### Crystals that contain aluminium and their calculated mean nearest-neighbour distance, density and minimum direct gap

Calculations with VASP 6.6.1 at the PBEsol level supply the mean nearest-neighbour distance, density and minimum direct gap of the 11 crystals that contain aluminium assembled in the table.

| crystal | structure | mean nearest-neighbour distance (Å) | density (g/cm³) | minimum direct gap (eV) |
|---|---|---|---|---|
| La2ScAlO6 | R3 | 2.05 | 5.614 | 4.16 |
| Al2BN3 | P-3m1 | 1.92 | 4.057 | 3.99 |
| LuHfAlO5 | Amm2 | 1.98 | 7.406 | 3.52 |
| ScAlN2 | Pna2_1 | 1.93 | 3.471 | 2.69 |
| AlGa3O6 | Pm | 1.92 | 5.494 | 2.28 |
| V2AlGaO8 | P-1 | 1.80 | 4.780 | 1.91 |
| Al2GaInS6 | Pm | 2.26 | 3.143 | 1.43 |
| AlGa2InP4 | P3m1 | 2.38 | 3.920 | 0.84 |
| AlGa5In2P8 | P3m1 | 2.39 | 4.136 | 0.67 |
| Sc2AlGaSb4 | P3m1 | 2.71 | 4.364 | 0.55 |
| Al4Sb2AsP | R3m | 2.50 | 3.746 | 0.49 |

The minimum direct gap spans the range from 0.49 eV for Al4Sb2AsP to 4.16 eV for La2ScAlO6. In most of these crystals a larger minimum direct gap is matched by a smaller mean nearest-neighbour distance, although this holds as a tendency rather than a rule. A counterexample is provided by La2ScAlO6, whose minimum direct gap is larger than that of V2AlGaO8 (4.16 eV against 1.91 eV) while its mean nearest-neighbour distance is larger (2.05 Å against 1.80 Å). A mean minimum direct gap of 0.67 eV is found for the 3 crystals that contain phosphorus, whereas the others reach an average of 2.57 eV.